# Crystals of space group P3m1 that contain tin and their calculated densities of states near the Fermi level

For 9 crystals of space group P3m1 that contain tin, the table reports densities of states near the Fermi level as obtained from calculations with PBE. These calculations were carried out in GPAW with local orbitals. The mean atomic mass is included for reference. It is obtained from the formula rather than computed.

```
crystal     DOS within 0.2 eV of the Fermi level (states/eV per atom)  mean atomic mass (u)
InCoAu2Sn                                                        0.86                   137
In2CuSn                                                          0.45                   103
CuPd2Sn                                                          0.45                    99
CuAuSnBi                                                         0.44                   147
CuAu2Sn                                                          0.38                   144
ZrHfSnS6                                                         0.37                    65
CuAg2Sn                                                          0.30                    99
Si2Ge2SnC                                                        0.27                    55
Si3Ge2SnC2                                                       0.11                    47
```

The data show a tendency for the mean atomic mass and the density of states near the Fermi level to move together. A crystal with a higher mean atomic mass mostly has a higher density of states near the Fermi level. A counterexample is found in CuAu2Sn and CuPd2Sn. With 144 u against 99 u, CuAu2Sn has the higher mean atomic mass. With 0.38 states/eV per atom against 0.45 states/eV per atom, its density of states near the Fermi level is still lower than that of CuPd2Sn. Crystals that contain gold number 3 in this table. Their mean density of states near the Fermi level is 0.56 states/eV per atom, compared with 0.33 states/eV per atom for the others.